## Data on crystals of two elements: density, elastic constant C12, volume per atom and band gap

For 6 crystals of two elements, the density, elastic constant C12, volume per atom and band gap were calculated with revPBE using ABINIT, and the results are given below.

| crystal | structure | density (g/cm³) | C12 (GPa) | volume per atom (Å³) | band gap (eV) |
|---|---|---|---|---|---|
| ZnTe | zinc blende | 5.26 | 31 | 30.45 | 1.1 |
| ZnSe | zinc blende | 4.94 | 39 | 24.25 | 1.2 |
| MgSe | rock salt | 4.01 | 33 | 21.37 | 1.8 |
| AlIr | CsCl type | 13.14 | 191 | 13.85 | 0.0 |
| AlRh | CsCl type | 7.87 | 143 | 13.71 | 0.0 |
| MgO | rock salt | 3.39 | 87 | 9.86 | 4.3 |

Of all entries, AlIr has the highest elastic constant C12 (191 GPa) and ZnTe the lowest (31 GPa). Across the table, the elastic constant C12 tends to be lower in crystals whose volume per atom is larger. The tendency does not hold for AlIr and MgO. Although the volume per atom of AlIr, 13.85 Å³, is larger than that of MgO, 9.86 Å³, its elastic constant C12 of 191 GPa is higher than the 87 GPa of MgO.